**Calculated densities of states near the Fermi level of crystals of space group P-6m2**

Listed below are 12 crystals of space group P-6m2 with their densities of states near the Fermi level. The values were calculated in GPAW with local orbitals at the PBE level. The crystal structures had been relaxed with PBEsol before these calculations. Unlike the other columns, the mean atomic mass followed directly from the chemical formula.

```
crystal,DOS within 0.2 eV of the Fermi level (states/eV per atom),mean atomic mass (u)
Ti4AlSbC2,0.42,46
In2CO,0.12,64
CoCu6Pt,0.79,79
Mn3Fe3Sn2,0.76,71
Sc2CO,0.07,29
Ga2CO,0.09,42
Cu6PtRh,0.51,85
Ti4AlBiC2,0.45,56
Ti4AlSnC2,0.35,45
ZrWC2,0.64,75
Fe2AsCl,0.98,56
Fe2AsI,1.14,78
```

The density of states near the Fermi level ranged from 0.07 states/eV per atom for Sc2CO to 1.14 states/eV per atom for Fe2AsI. Crystals with a higher density of states near the Fermi level mostly had a higher mean atomic mass as well.

The tendency did not hold for Fe2AsCl and Cu6PtRh. Fe2AsCl had a density of states near the Fermi level of 0.98 states/eV per atom and a mean atomic mass of 56 u, while Cu6PtRh had 0.51 states/eV per atom and 85 u, so the higher density of states near the Fermi level came with the lower mean atomic mass. Another exception concerned Ti4AlSbC2 and In2CO. Although Ti4AlSbC2 had the higher density of states near the Fermi level, at 0.42 states/eV per atom against 0.12 states/eV per atom, its mean atomic mass was lower, at 46 u against 64 u for In2CO.